## Crystals of space group C2/m: calculated density, volume per atom and maximum atomic spin moment

Calculations with rVV10 in the unnamed plane-wave code have given us the density, volume per atom and maximum atomic spin moment of 16 crystals of space group C2/m, which are set out in the table below. Unlike the other columns, the mean atomic mass was not calculated but taken from the formula of each crystal.

```json
[
  {"crystal": "CoPS3", "density (g/cm³)": 3.4, "volume per atom (Å³)": 18.1, "max. spin moment of an atom (μB)": 0.83, "mean atomic mass (u)": 37.22},
  {"crystal": "Zr2MoSe6", "density (g/cm³)": 5.7, "volume per atom (Å³)": 24.2, "max. spin moment of an atom (μB)": 0.95, "mean atomic mass (u)": 83.58},
  {"crystal": "NiPS3", "density (g/cm³)": 3.3, "volume per atom (Å³)": 18.9, "max. spin moment of an atom (μB)": 1.18, "mean atomic mass (u)": 37.17},
  {"crystal": "NiI2", "density (g/cm³)": 5.8, "volume per atom (Å³)": 29.6, "max. spin moment of an atom (μB)": 1.25, "mean atomic mass (u)": 104.16},
  {"crystal": "MoCl3", "density (g/cm³)": 3.7, "volume per atom (Å³)": 22.7, "max. spin moment of an atom (μB)": 1.26, "mean atomic mass (u)": 50.58},
  {"crystal": "CdNiCl4", "density (g/cm³)": 3.8, "volume per atom (Å³)": 22.5, "max. spin moment of an atom (μB)": 1.49, "mean atomic mass (u)": 52.15},
  {"crystal": "CoI2", "density (g/cm³)": 6.1, "volume per atom (Å³)": 28.4, "max. spin moment of an atom (μB)": 1.68, "mean atomic mass (u)": 104.24},
  {"crystal": "VCl2", "density (g/cm³)": 3.2, "volume per atom (Å³)": 21.1, "max. spin moment of an atom (μB)": 2.33, "mean atomic mass (u)": 40.61},
  {"crystal": "CoCl2", "density (g/cm³)": 3.5, "volume per atom (Å³)": 20.7, "max. spin moment of an atom (μB)": 2.47, "mean atomic mass (u)": 43.28},
  {"crystal": "FeI2", "density (g/cm³)": 5.5, "volume per atom (Å³)": 31.4, "max. spin moment of an atom (μB)": 3.34, "mean atomic mass (u)": 103.21},
  {"crystal": "FeCl2", "density (g/cm³)": 3.3, "volume per atom (Å³)": 21.3, "max. spin moment of an atom (μB)": 3.42, "mean atomic mass (u)": 42.25},
  {"crystal": "CrBr2", "density (g/cm³)": 4.3, "volume per atom (Å³)": 27.1, "max. spin moment of an atom (μB)": 3.49, "mean atomic mass (u)": 70.60},
  {"crystal": "MnZnBr2Cl2", "density (g/cm³)": 4.0, "volume per atom (Å³)": 24.5, "max. spin moment of an atom (μB)": 4.32, "mean atomic mass (u)": 58.50},
  {"crystal": "MnNiBr2Cl2", "density (g/cm³)": 4.0, "volume per atom (Å³)": 23.6, "max. spin moment of an atom (μB)": 4.33, "mean atomic mass (u)": 57.39},
  {"crystal": "MnFeCl4", "density (g/cm³)": 3.2, "volume per atom (Å³)": 22.1, "max. spin moment of an atom (μB)": 4.34, "mean atomic mass (u)": 42.10},
  {"crystal": "MnI2", "density (g/cm³)": 5.1, "volume per atom (Å³)": 33.5, "max. spin moment of an atom (μB)": 4.40, "mean atomic mass (u)": 102.91}
]
```

For the rest of the table the mean density is 3.8 g/cm³, whereas for the 4 crystals that contain iodine it is 5.6 g/cm³. Looking across the table, the mean atomic mass and the density mostly move together, so that a higher mean atomic mass usually comes with a higher density. Against this trend, VCl2 combines a higher mean atomic mass than NiPS3 (40.61 u versus 37.17 u) with a density that is lower (3.2 g/cm³ versus 3.3 g/cm³). A further exception appears in the comparison of MnFeCl4 with CoPS3, where the higher mean atomic mass belongs to MnFeCl4 (42.10 u as opposed to 37.22 u) even though the density of MnFeCl4, 3.2 g/cm³, is lower than that of CoPS3, 3.4 g/cm³. The comparison between MnFeCl4 and CoPS3 is decided by the space each atom occupies. The atoms of MnFeCl4 are heavier, but with a volume per atom of 22.1 Å³ against 18.1 Å³ they are spread out enough that MnFeCl4 ends up the less dense crystal, since density is the mean atomic mass divided by the volume per atom.